# Point defects in crystals that contain silicon and their change in volume per atom and distance to the site's neighbours

The following table gives the change in volume per atom and distance to the site's neighbours of 7 point defects in crystals that contain silicon, as calculated with PBEsol in the unnamed code.

```
crystal,crystal structure,defect,change in volume (%),mean distance to neighbours (Å)
Hf3Si2,P4/mbm,4.17% Nb,-0.6,2.7117
Co3IrSi4,R3,8.33% Ni,0.2,2.5719
WSi2,P6_222,16.7% S,2.0,2.6458
SiN2,Pa-3,"Ti-doped, cell of 48 atoms",1.9,2.0064
SiO2,P3_221,"Se-doped, cell of 27 atoms",7.3,2.2427
YRu2Si2,I4/mmm,"Hf-doped, cell of 25 atoms",-1.5,3.1685
Si2Ge3Sn,Cm,8.33% P,-0.4,2.4447
```

Of the crystals in the table, Se-doped SiO2 had the largest change in volume per atom, at 7.3 %, and Hf-doped YRu2Si2 the smallest, at -1.5 %. In most cases, a larger change in volume per atom was accompanied by a smaller distance to the site's neighbours. An exception to this tendency was WSi2 with 16.7% S: its change in volume per atom was larger than that of Si2Ge3Sn with 8.33% P (2.0 % against -0.4 %), yet its distance to the site's neighbours was larger (2.6458 Å against 2.4447 Å).